# Calculated shear modulus, elastic constant C44 and elastic constant C12 of crystals of space group R-3m

Table 1 lists the shear modulus, elastic constant C44 and elastic constant C12 of 10 crystals of space group R-3m. I calculated all values with PBE in VASP.

| crystal | shear modulus (GPa) | C44 (GPa) | C12 (GPa) |
|---|---|---|---|
| Cs2BrCl | 5.6 | 8.21 | 6.7 |
| CsRbCl2 | 6.8 | 9.59 | 7.7 |
| LiAlTe2 | 24.7 | 17.80 | 23.9 |
| KLuS2 | 30.1 | 26.93 | 25.0 |
| Ge2SeS | 45.9 | 61.90 | 25.3 |
| Pb2SeS | 28.6 | 41.36 | 26.4 |
| Sn2SeS | 29.8 | 43.68 | 26.7 |
| MgAl | 27.6 | 30.58 | 32.3 |
| InBiN2 | 66.0 | 63.01 | 96.5 |
| TaAl | 38.6 | 30.52 | 132.9 |

- The calculated elastic constant C12 is lowest for Cs2BrCl, with 6.7 GPa, and highest for TaAl, with 132.9 GPa.
- On the whole, the elastic constant C12 rises with the shear modulus: where the shear modulus is higher, the elastic constant C12 is mostly higher too.
- The trend breaks down for KLuS2 relative to MgAl. Its shear modulus is higher, at 30.1 GPa against 27.6 GPa, but its elastic constant C12 is lower, at 25.0 GPa against 32.3 GPa.